**Table of band gaps for crystals that contain indium**

Below are the band gaps of 9 crystals that contain indium. They were calculated, not measured. The method was r2SCAN, and the program was VASP. Before these calculations, all structures were relaxed with PBEsol. The mean atomic mass is not a result of the calculations. It follows from the formula.

<table>
<tr><th>crystal</th><th>mean atomic mass (u)</th><th>band gap (eV)</th></tr>
<tr><td>Sc5AlIn2N8 (P2)</td><td>37.1</td><td>1.766</td></tr>
<tr><td>In5Au3Sn3Sb (Amm2)</td><td>136.9</td><td>0.000</td></tr>
<tr><td>AlGaIn2P4 (R3m)</td><td>56.3</td><td>1.276</td></tr>
<tr><td>ScInO3 (P6_3/mmc)</td><td>41.6</td><td>2.995</td></tr>
<tr><td>Y3Sc3InN7 (R3m)</td><td>43.9</td><td>0.699</td></tr>
<tr><td>Sc2InN3 (Immm)</td><td>41.1</td><td>1.552</td></tr>
<tr><td>GaIn3Te4 (I422)</td><td>115.6</td><td>0.000</td></tr>
<tr><td>AlInO3 (R3m)</td><td>38.0</td><td>2.878</td></tr>
<tr><td>AlGa3In2Sb6 (C222)</td><td>99.7</td><td>0.000</td></tr>
</table>

The mean atomic mass is almost equal for ScInO3 and Sc2InN3, at 41.6 u and 41.1 u. The band gap is not. It is 2.995 eV for ScInO3 and 1.552 eV for Sc2InN3. In most pairs of crystals, the one with the higher mean atomic mass has the smaller band gap. An exception appears with ScInO3 and Sc5AlIn2N8. With 41.6 u, ScInO3 has the higher mean atomic mass, while Sc5AlIn2N8 has 37.1 u. The band gap of ScInO3, 2.995 eV, is larger than the 1.766 eV of Sc5AlIn2N8. Split the table into the 3 crystals that contain gallium and the others. The mean band gap is 0.425 eV in the first group. It is 1.648 eV in the second.